### Calculated maximum atomic spin moment, maximum zone-centre phonon frequency without LO shift, mean nearest-neighbour distance and minimum optical phonon frequency for crystals that contain iron

Listed here are 7 crystals that contain iron and their maximum atomic spin moment, maximum zone-centre phonon frequency without LO shift, mean nearest-neighbour distance and minimum optical phonon frequency, each value calculated by the unnamed code with HSE06.

| crystal | max. spin moment of an atom (μB) | max. phonon at Γ, no LO shift (cm⁻¹) | mean nearest-neighbour distance (Å) | min. optical phonon at Γ (cm⁻¹) |
|---|---|---|---|---|
| Fe2NiSn (F-43m) | 3.28 | 230.03 | 2.6103 | 182.36 |
| Fe3Pt (Cu3Au type) | 3.31 | 253.92 | 2.6726 | 134.76 |
| Ba2TaFeO6 (Fm-3m) | 4.21 | 809.17 | 2.1736 | 123.53 |
| FeSn (P6/mmm) | 3.01 | 263.05 | 2.7254 | 66.96 |
| FeSb (P6/mmm) | 3.12 | 229.05 | 2.7492 | 41.07 |
| InFe (P6/mmm) | 2.92 | 264.62 | 2.7310 | 29.25 |
| Fe2IrSn (F-43m) | 3.32 | 250.69 | 2.6775 | -191.42 |

Maximum atomic spin moment is largest for Ba2TaFeO6 (4.21 μB) and smallest for InFe (2.92 μB). Mean nearest-neighbour distance tends to be smaller where maximum atomic spin moment is larger. One exception: the maximum atomic spin moment of Fe2IrSn is larger than that of Fe2NiSn, 3.32 μB against 3.28 μB, yet its mean nearest-neighbour distance, 2.6775 Å, is larger than 2.6103 Å. Phonon frequencies below zero denote imaginary modes and show that this form of the structure is unstable.